The table below lists the net spin moment per atom and band gap of 7 sheets that contain bromine, and every value in it was calculated with LDA in SIESTA 5.4.2. Before these calculations, the crystal structures had already been relaxed with a different method, rev-vdW-DF2.

| crystal | form | net moment per atom (μB) | band gap (eV) |
|---|---|---|---|
| CdNi2Br6 | single layer | 0.4 | 0.7 |
| CrCoS2Br2 | single layer | 0.5 | 0.0 |
| CrAsBr | 4 layers | 0.7 | 0.0 |
| Cr2Br3Cl3 | 2 layers | 0.8 | 1.0 |
| CrBr3 | 2 layers | 0.8 | 1.2 |
| CrSBr | single layer | 1.0 | 0.2 |
| Fe2PBr | 3 layers | 1.1 | 0.0 |

Reading down the column, we find that the net spin moment per atom is largest for Fe2PBr, at 1.1 μB, and smallest for CdNi2Br6, at 0.4 μB. Sorting the table by band gap leaves the values of net spin moment per atom in no recognisable order, so the two appear unrelated in this set.